**Calculated formation energy, volume per atom and density of states near the Fermi level of crystals of space group Imm2**

For 15 crystals of space group Imm2, the formation energy, volume per atom and density of states near the Fermi level given below were calculated with PBEsol in Quantum ESPRESSO 7.5.

```
crystal      formation energy (eV/atom)  volume per atom (Å³)  DOS within 0.2 eV of the Fermi level (states/eV per atom)
HfTi2CN2                          −1.63                 10.29                                                      0.360
Ti2NbCN2                          −1.46                  9.91                                                      0.365
Ti2VCN2                           −1.44                  9.17                                                      0.449
Ti2MoCN2                          −1.22                  9.64                                                      0.411
TaNbAsP                           −0.87                 16.31                                                      0.162
Ta2W2CN3                          −0.79                 10.42                                                      0.260
TaNbCS                            −0.75                 13.15                                                      0.163
Nb2RuWN3                          −0.59                 11.13                                                      0.645
CoNiRuSi6                         −0.47                 13.35                                                      0.344
ScAu7Pt                           −0.30                 16.88                                                      0.435
Ga2InSbN2                         −0.14                 16.86                                                      0.174
Ga2In3As2N3                       −0.03                 17.80                                                      0.115
FeCoPd                             0.05                 12.34                                                      1.069
HfSi2Ge2C                          0.12                 18.30                                                      0.362
Si3GeSn2                           0.13                 24.91                                                      0.089
```

Si3GeSn2 has the largest volume per atom in the table, at 24.91 Å³, and Ti2VCN2 the smallest, at 9.17 Å³. Crystals with a larger volume per atom tend to have a higher formation energy as well. Compared with Nb2RuWN3, TaNbAsP has a larger volume per atom (16.31 Å³ against 11.13 Å³) but a lower formation energy (−0.87 eV/atom against −0.59 eV/atom), contrary to the trend.